# Bulk modulus, volume per atom, shear modulus and formation energy of crystals of space group Pm

Using UPET with PET-OMat-S, we calculated the bulk modulus, volume per atom, shear modulus and formation energy of 11 crystals of space group Pm. The table summarises these values.

```
crystal	bulk modulus (GPa)	volume per atom (Å³)	shear modulus (GPa)	formation energy (eV/atom)
In3BSb4	44	31.24	22.06	0.1576
Al2Ga3In5As10	55	26.56	30.31	-0.2926
Y3Sc3FeSbP	65	22.78	36.21	-0.6432
Al2Ga4As5N	69	21.03	40.85	-0.3460
LaYCo4Au4As4	93	17.58	24.22	-0.3272
Mo2SiGe3	153	15.64	95.51	-0.1644
MgScGaSnN4	129	13.76	58.98	-0.6951
Ni2PtSi2Ge	155	13.30	50.75	-0.3759
Fe9CoPdPt	163	12.57	56.81	-0.0097
Ta4NbWCN5	307	11.56	171.24	-0.9321
Fe4CoNi	171	11.44	73.99	-0.0013
```

Crystals with a higher shear modulus mostly have a higher bulk modulus as well, although this is a tendency rather than a strict rule. Compare Y3Sc3FeSbP with LaYCo4Au4As4. Although the shear modulus of Y3Sc3FeSbP (36.21 GPa) is higher than that of LaYCo4Au4As4 (24.22 GPa), the bulk modulus of Y3Sc3FeSbP (65 GPa) is lower than that of LaYCo4Au4As4 (93 GPa). For the 3 crystals that contain nitrogen, the mean shear modulus comes to 90.36 GPa. The remaining crystals average 48.73 GPa.